## Static permittivity and refractive index of crystals that contain titanium

The table below lists the static permittivity and refractive index of 10 crystals that contain titanium, all calculated with PBE in VASP 6.6.1.

<table>
<tr><th>crystal</th><th>static relative permittivity</th><th>long-wavelength refractive index</th></tr>
<tr><td>NaLi2TiCuSe4 (P-42m)</td><td>6.95</td><td>2.2</td></tr>
<tr><td>Ti2GeO6 (C2)</td><td>7.31</td><td>1.8</td></tr>
<tr><td>TiSi2GeN4O2 (P1)</td><td>7.95</td><td>2.1</td></tr>
<tr><td>HfTiO4 (P2_1/m)</td><td>21.41</td><td>2.3</td></tr>
<tr><td>LaTiSbO6 (P312)</td><td>24.68</td><td>2.1</td></tr>
<tr><td>HfTiO4 (Pc)</td><td>26.58</td><td>2.4</td></tr>
<tr><td>TiGe3O8 (Immm)</td><td>30.05</td><td>2.3</td></tr>
<tr><td>Hf3TiO8 (P-43m)</td><td>31.52</td><td>2.3</td></tr>
<tr><td>Zr2HfTiO8 (I-42m)</td><td>38.69</td><td>2.4</td></tr>
<tr><td>La2TiPbO6 (R-3)</td><td>114.24</td><td>2.5</td></tr>
</table>

Taken across the table, the crystals with the higher refractive index mostly show the higher static permittivity too. HfTiO4 (Pc) goes against this: its refractive index is higher than that of Hf3TiO8 (2.4 against 2.3), yet its static permittivity is lower (26.58 against 31.52). For refractive index, the extremes are La2TiPbO6 at 2.5 and Ti2GeO6 at 1.8, the former being the highest and the latter the lowest in the set.